SIESTA 5.4.2 calculations with vdW-DF2 gave the work function and density of states near the Fermi level of the 7 films that contain carbon tabulated below. Structures had been relaxed with PBEsol before these calculations.

```
crystal        crystal structure                     film  work function (eV)  DOS within 0.2 eV of the Fermi level (states/eV per atom)
TiC(001)                       –  11 Å, Ti at the surface                4.66                                                       0.16
Ti3V2C5(001)                   –   11 Å, V at the surface                4.31                                                       0.32
TaMoC2(100)                 Imm2                    4.4 Å                4.01                                                       0.73
HfC(001)               rock salt                    9.2 Å                3.96                                                       0.16
Ti3Nb2C5(001)                  –  11 Å, Nb at the surface                3.58                                                       0.24
Zr2Ti3C5(001)                  –  11 Å, Zr at the surface                3.55                                                       0.22
Ti3Si2C(100)                   –   10 Å, C at the surface                2.81                                                       0.51
```

Across these crystals, density of states near the Fermi level and work function vary without a clear connection. The work function ranges from 2.81 eV for Ti3Si2C(100) to 4.66 eV for TiC(001).